## Results for mean nearest-neighbour distance, elastic constant C11, elastic constant C33 and longitudinal speed of sound of crystals of three elements

This table contains 10 crystals of three elements. Their mean nearest-neighbour distance, elastic constant C11, elastic constant C33 and longitudinal speed of sound were computed in SevenNet with SevenNet-0.

```
crystal   structure  mean nearest-neighbour distance (Å)  C11 (GPa)  C33 (GPa)  longitudinal speed of sound (km/s)
W3MoO12      P4/mmm                                1.925      564.3        571                               7.776
MnFeCo2        P4mm                                2.401      563.3        432                               7.552
ScInN2       P4/mmm                                2.304      314.3        299                               6.959
Mg6HgO7      I4/mmm                                2.097      272.9        210                               6.792
Mg6ZnS7        R-3m                                2.600      123.3        132                               6.301
Zr3Ge3N8         R3                                1.916      167.7        254                               6.071
ThNa2F6       P-62m                                2.300       67.0        132                               3.820
LaAuSi       I4_1md                                2.768      113.2        124                               3.692
Ba2ZnS3         P-6                                2.552       46.0         39                               3.374
Pb3SeS2       P-3m1                                3.027       74.6         63                               3.168
```

The largest mean nearest-neighbour distance in the table is found for Pb3SeS2 (3.027 Å), the smallest for Zr3Ge3N8 (1.916 Å). A tendency is seen for the mean nearest-neighbour distance to fall as the elastic constant C33 rises: a higher elastic constant C33 mostly goes with a smaller mean nearest-neighbour distance. Against the trend, a higher elastic constant C33 is found for MnFeCo2 than for Mg6HgO7 (432 GPa and 210 GPa), whereas the mean nearest-neighbour distance of MnFeCo2 is larger: 2.401 Å, compared with 2.097 Å.